For 8 crystals that contain sulfur, the table gives the minimum direct gaps as calculated with optB86b-vdW using VASP 6.6.1. Relaxation of the crystal structures was done first, with PBE+D3(BJ). The mean atomic mass is not a calculated result but follows from the formula.

| crystal | structure | mean atomic mass (u) | minimum direct gap (eV) |
|---|---|---|---|
| Al4Se3S | P3m1 | 47.1 | 2.2 |
| Pd3P2S8 | P-3m1 | 49.1 | 1.5 |
| SeS | P1 | 55.5 | 1.2 |
| Sb2S3 | Pnma | 67.9 | 1.2 |
| Ga4Se3S | P3m1 | 68.5 | 0.8 |
| GaInSeS | P3m1 | 73.9 | 0.6 |
| SnSeS | P6_3mc | 76.6 | 0.9 |
| In4Se3S | P3m1 | 91.0 | 0.3 |

The minimum direct gap ranges from 0.3 eV for In4Se3S to 2.2 eV for Al4Se3S. As a rule, the minimum direct gap is smaller where the mean atomic mass is higher, with some exceptions. One exception is SnSeS. It has a higher mean atomic mass than Ga4Se3S, 76.6 u against 68.5 u, but a larger minimum direct gap, 0.9 eV against 0.8 eV. The minimum direct gap decreases steadily along Al4Se3S 2.2 eV, Ga4Se3S 0.8 eV, In4Se3S 0.3 eV, where only one element changes down its group.